**Crystals of two elements: calculated c/a ratios**

For 14 crystals of two elements we calculated the c/a ratios with r2SCAN+rVV10, using the unnamed code, and the results are collected in the table below. Unlike the other columns, the mean atomic mass comes straight from the chemical formula and was not calculated.

| crystal | c/a | mean atomic mass (u) |
|---|---|---|
| PbO2 (CdI2 type) | 1.29 | 80 |
| CoBr2 (CdI2 type) | 1.64 | 73 |
| Ta2Se (P4/nmm) | 2.97 | 147 |
| SiO2 (CdI2 type) | 1.70 | 20 |
| Bi2Se3 (tetradymite) | 7.06 | 131 |
| CrCl3 (R-3) | 2.89 | 40 |
| SnSe2 (CdI2 type) | 1.63 | 92 |
| Li2O (P-3m1) | 1.25 | 10 |
| HgI2 (2H-MoS2 type) | 3.46 | 151 |
| BN (R3m) | 3.90 | 12 |
| PbI2 (CdI2 type) | 1.55 | 154 |
| LaBr2 (P6_3/mmc) | 3.38 | 100 |
| Ta2N (P-3m1) | 1.59 | 125 |
| MoS2 (2H-MoS2 type) | 3.92 | 53 |

Within this table, the c/a ratio and the mean atomic mass show no clear relation to each other. Taken as a group, the 3 crystals that contain oxygen average 1.41 in c/a ratio, against 3.09 for all other entries.